## Tabulated minimum optical phonon frequency, elastic constant C13 and formation energy for crystals of space group P6_3/mmc

Here we turn to 10 crystals of space group P6_3/mmc. Their minimum optical phonon frequency, elastic constant C13 and formation energy, as listed in the table, come from calculations with SevenNet-0 performed in SevenNet.

\begin{tabular}{lrrr}
\hline
crystal & min. optical phonon at Γ (cm⁻¹) & C13 (GPa) & formation energy (eV/atom) \\
\hline
NaFeSn & 51 & 26.5 & 0.342 \\
WMo2N & 40 & 215.0 & -0.154 \\
Sc2Zn2O5 & 38 & 80.6 & -2.555 \\
Ni2AuSn3 & 36 & 81.1 & -0.267 \\
Hf2GaC & 36 & 96.0 & -0.786 \\
LaCuO2 & 33 & 71.2 & -2.372 \\
Zn4AlInO7 & 26 & 106.0 & -1.796 \\
Ag2AuSn3 & 24 & 61.8 & -0.084 \\
CrMo2N & 11 & 164.8 & -0.175 \\
AlInTe3 & -32 & 30.1 & -0.279 \\
\hline
\end{tabular}

No crystal in the table exceeds NaFeSn in minimum optical phonon frequency (51 cm⁻¹), and none falls below AlInTe3 (−32 cm⁻¹). The minimum optical phonon frequency gives little indication of the formation energy here. A word on reading the phonon table is in order. Any frequency listed with a negative sign is in fact imaginary, and its presence means that the structure, as given, is not stable.